For 10 films with (10-10) faces that contain carbon, the table gives the surface energy and mean nearest-neighbour distance, as calculated with PET-OMat-S in UPET.

```
crystal         crystal structure    film  surface energy (J/m²)  mean nearest-neighbour distance (Å)
GeSn2C(10-10)              P6_3mc  13.5 Å                   0.38                                 2.34
SiC(10-10)              NiAs type  12.4 Å                   2.62                                 2.01
TaNb2C3(10-10)              P-3m1   5.4 Å                   2.91                                 2.07
Ti2CN(10-10)                 R-3m   5.2 Å                   3.32                                 1.96
VAlC2(10-10)               P6_3mc  11.4 Å                   1.71                                 1.94
V3CN2(10-10)                P-3m1   5.1 Å                   2.08                                 1.88
TiTaAlC(10-10)              P-3m1  13.3 Å                   2.67                                 2.29
SiGe5C6(10-10)               P31m   9.5 Å                   1.07                                 1.74
TaC(10-10)                 P6_3mc   5.9 Å                   1.85                                 2.02
Cr2AlC(10-10)            P6_3/mmc  12.2 Å                   2.66                                 2.12
```

Sorting by surface energy gives no clear order in the mean nearest-neighbour distance. Mean nearest-neighbour distance: maximum 2.34 Å (GeSn2C(10-10)), minimum 1.74 Å (SiGe5C6(10-10)).